### Calculated lattice parameter b, density of states near the Fermi level and lattice parameter c for crystals of space group Ccce

Below you'll find the lattice parameter b, density of states near the Fermi level and lattice parameter c of 6 crystals of space group Ccce. Everything was calculated in GPAW 26.7.0 at the r2SCAN level.

```
crystal    b (Å)  DOS within 0.2 eV of the Fermi level (states/eV per atom)   c (Å)
PdSb4    12.0700                                                       0.60  6.5936
AuSn4    12.0236                                                       0.40  6.5281
In4Au    12.0413                                                       0.38  6.4023
Mg4Pd    11.3706                                                       0.37  6.1966
PdSn4    11.5880                                                       0.33  6.4393
PtSi4     9.9406                                                       0.09  5.5680
```

PdSb4 has the largest lattice parameter b here, 12.0700 Å. At the other end is PtSi4, with 9.9406 Å. There's a general trend here: the higher the density of states near the Fermi level, the larger the lattice parameter b, more or less. It doesn't hold for AuSn4 compared with In4Au. Its density of states near the Fermi level is higher (0.40 states/eV per atom against 0.38 states/eV per atom), yet its lattice parameter b, at 12.0236 Å, is smaller than that of In4Au, at 12.0413 Å.